This table holds calculated density of states near the Fermi level, mean nearest-neighbour distance and work function for 8 films with (101) faces. The calculations used LDA as implemented in SIESTA 5.4.2.

```
crystal        crystal structure                    film  DOS within 0.2 eV of the Fermi level (states/eV per atom)  mean nearest-neighbour distance (Å)  work function (eV)
CuO(101)                P4_2/mmc                   7.6 Å                                                       0.67                                 1.84                5.71
AlNi(101)              CsCl type                  12.2 Å                                                       0.43                                 2.42                4.80
ZnPd(101)                      –  9 Å, Zn at the surface                                                       0.32                                 2.53                4.76
ZnAuPd2(101)                   –  9 Å, Au at the surface                                                       0.28                                 2.54                5.56
BaRh2As2(101)             I4/mmm                   3.8 Å                                                       1.15                                 2.55                4.32
MgZnPd2(101)                   –  9 Å, Mg at the surface                                                       0.31                                 2.56                4.00
ZnHgPd2(101)                   –  9 Å, Hg at the surface                                                       0.27                                 2.56                4.61
PdPb2(101)                I4/mcm                   4.4 Å                                                       0.45                                 2.77                4.21
```

For CuO(101) the work function is 5.71 eV, the largest work function listed. For MgZnPd2(101) it is 4.00 eV, the smallest work function listed. In most cases, the work function is smaller where the mean nearest-neighbour distance is larger. ZnAuPd2(101) has a larger mean nearest-neighbour distance than AlNi(101) (2.54 Å against 2.42 Å). Its work function is nevertheless larger: 5.56 eV against 4.80 eV. The mean nearest-neighbour distance of ZnAuPd2(101) and of MgZnPd2(101) is almost equal, 2.54 Å against 2.56 Å. The work function is not: 5.56 eV against 4.00 eV.